# Formation energy and volume per atom across a set of crystals of space group C2 that contain bismuth

The values in this table were calculated, not taken from elsewhere: formation energy and volume per atom for 9 crystals of space group C2 that contain bismuth, from PBE runs in VASP. The mean atomic mass was not a result of the calculations but followed from the formula.

```
crystal      formation energy (eV/atom)  volume per atom (Å³)  mean atomic mass (u)
RbAgBi2O4                        -1.027                  25.4                 84.41
Bi2AsPO8                         -1.577                  14.9                 54.32
TiMoBi2O8                        -1.972                  13.5                 57.48
RbKBi2O4                         -1.371                  21.7                 75.82
RbLiBi2O4                        -1.364                  20.9                 71.80
RbNaBi2O4                        -1.338                  21.6                 73.80
V3Al3BiSb2                        0.022                  17.7                 76.25
PrHo2Cr6Bi6                       0.062                  25.3                135.78
Cs2BiPO4                         -1.496                  24.0                 71.22
```

Of all the crystals in the table, PrHo2Cr6Bi6 came out with the highest formation energy, 0.062 eV/atom, while TiMoBi2O8 came out with the lowest formation energy, -1.972 eV/atom. There was a general tendency for a higher formation energy to go with a higher mean atomic mass. Bi2AsPO8 and TiMoBi2O8 did not fit this. The formation energy of Bi2AsPO8 was higher (-1.577 eV/atom against -1.972 eV/atom), but its mean atomic mass was lower, 54.32 u against 57.48 u. Down one group, the formation energy did not move consistently in one direction, as the series RbLiBi2O4 -1.364 eV/atom, RbNaBi2O4 -1.338 eV/atom, RbKBi2O4 -1.371 eV/atom showed.

Volumes from PBE are usually slightly above measured values, so the densities were probably a bit too low.